The table lists 6 crystals of three elements with their Fermi velocity and formation energy, calculated with RPBE in Quantum ESPRESSO.

```
crystal  structure  mean Fermi velocity (×10⁵ m/s)  formation energy (eV/atom)
TaWMo2        P2/m                             7.2                       -0.09
TaWN          P3m1                             5.9                       -0.21
WMoN2        P-6m2                             5.9                       -0.06
Cd2BiCl      P-6m2                             4.6                       -0.32
TaVN          P3m1                             4.4                       -0.73
VWN2         P-6m2                             4.1                       -0.55
```

A tendency is seen for the formation energy to be higher in crystals whose Fermi velocity is higher. TaWMo2 and WMoN2 run against this. TaWMo2 has the higher Fermi velocity (7.2 ×10⁵ m/s against 5.9 ×10⁵ m/s), but its formation energy, -0.09 eV/atom, is lower than the -0.06 eV/atom of WMoN2.